Formation energy and density of states near the Fermi level for a set of crystals of space group C2/m

Calculations with PBEsol in GPAW gave the formation energy and density of states near the Fermi level of 14 crystals of space group C2/m, which are listed here.

```
crystal	formation energy (eV/atom)	DOS within 0.2 eV of the Fermi level (states/eV per atom)
Hf2W2N5	-1.10	0.2
Co2PdPtO4	-0.88	0.2
Ta2S5	-0.67	0.0
CrAsP	-0.39	0.3
TaNbAl6	-0.37	0.1
Ta2Co3PtRu2	-0.29	1.0
TaAl6W	-0.21	0.4
In2Au3	-0.17	0.3
Al7Co	-0.08	0.5
TaW4	-0.07	0.4
Mn3Ga2Fe3	-0.05	0.9
Al6Ga	0.00	0.4
MnFe6	0.03	1.0
Fe4Ni	0.03	1.1
```

The highest density of states near the Fermi level in the table belongs to Fe4Ni, at 1.1 states/eV per atom. The lowest density of states near the Fermi level belongs to Ta2S5, at 0.0 states/eV per atom. The density of states near the Fermi level and the formation energy generally rise together across the table. The tendency does not hold for Ta2Co3PtRu2 and Al6Ga. Although Ta2Co3PtRu2 has the higher density of states near the Fermi level, 1.0 states/eV per atom compared with 0.4 states/eV per atom, its formation energy of -0.29 eV/atom is lower than the 0.00 eV/atom of Al6Ga. Averaged over the 3 crystals that contain iron, the density of states near the Fermi level is 1.0 states/eV per atom, against 0.3 states/eV per atom for the rest.